For 16 crystals of space group Pm, the volume per atom, Debye temperature and shear modulus were obtained from MACE-MPA-0 calculations in MACE 0.3.16 and are collected in the following table. The values of the mean atomic mass follow from the formula of each crystal and are not computed quantities.

```
crystal       volume per atom (Å³)  mean atomic mass (u)  elastic Debye temperature (K)  shear modulus (GPa)
Al3P2N                      16.649                  26.2                          554.0                 47.1
Fe5CoNi2B8                   7.820                  33.9                          706.7                128.7
SiGeSn2                     28.185                  84.5                          219.7                 20.0
Al2Co3Ni2Cu3                11.904                  53.9                          433.1                 66.2
MgCu7O8                     11.671                  37.3                          261.9                 16.4
Mn3Cu2AuSn2                 15.885                  90.8                          245.0                 32.4
MnFe5Co2NiPt                12.179                  70.6                          349.2                 55.4
Ca4ZrHf3S12                 21.776                  58.6                          289.0                 26.4
AlGaIn4Sb6                  33.901                 107.2                          197.6                 19.4
Zn2CdCoO4                   13.388                  45.8                          329.9                 30.9
Zr3HfSi4                    17.450                  70.6                          497.7                103.1
Ga2B2SbAsN2                 14.280                  48.2                          354.9                 37.5
TiPt7Si8                    15.230                 102.4                          321.7                 63.5
Sc2AlGa3N6                  10.203                  34.2                          648.2                 99.6
HfNb3Si3Ge                  16.062                  76.8                          435.0                 86.6
AlCu3Ag3Sn                  16.019                  82.5                          213.4                 21.9
```

Of all entries, Fe5CoNi2B8 shows the highest shear modulus (128.7 GPa) and MgCu7O8 the lowest (16.4 GPa). A higher shear modulus is generally accompanied by a higher Debye temperature, although the trend is not strict. An exception is found for Al2Co3Ni2Cu3 and Al3P2N. The shear modulus of Al2Co3Ni2Cu3 is higher (66.2 GPa against 47.1 GPa), yet its Debye temperature is lower (433.1 K against 554.0 K). For the 3 crystals that contain nickel, the shear modulus averages 83.4 GPa, against 46.5 GPa for all other entries.